### Calculated band gap, birefringence, mean nearest-neighbour distance and electronic permittivity of crystals that contain fluorine

For 8 crystals that contain fluorine, the band gap, birefringence, mean nearest-neighbour distance and electronic permittivity were calculated with r2SCAN+D3(BJ). The calculations were run in the unnamed plane-wave code, and the results are collected in the table.

| crystal | structure | band gap (eV) | birefringence, extraordinary less ordinary index | mean nearest-neighbour distance (Å) | electronic relative permittivity |
|---|---|---|---|---|---|
| TiZnF6 | R-3 | 4.6 | 0.0201 | 1.888 | 2.599 |
| MgF2 | rutile | 8.1 | 0.0143 | 1.972 | 1.954 |
| HfZnF6 | R-3 | 6.9 | 0.0126 | 2.004 | 2.260 |
| SrCa2F6 | I4/mmm | 7.8 | 0.0017 | 2.380 | 2.190 |
| K2MgZnF6 | Fm-3m | 6.6 | 0.0000 | 2.150 | 2.131 |
| KZnF3 | cubic perovskite | 4.7 | 0.0000 | 2.183 | 2.275 |
| KMgF3 | cubic perovskite | 8.4 | 0.0000 | 2.146 | 2.033 |
| SrClF | P4/nmm | 6.5 | −0.0174 | 2.682 | 2.779 |

The birefringence of TiZnF6, 0.0201, is the highest value in the table. At the other end, -0.0174 is obtained for SrClF. In general, the birefringence is lower where the mean nearest-neighbour distance is larger. An exception is found for SrCa2F6 and K2MgZnF6: the mean nearest-neighbour distance of SrCa2F6 is larger (2.380 Å against 2.150 Å), yet its birefringence is higher (0.0017 against 0.0000).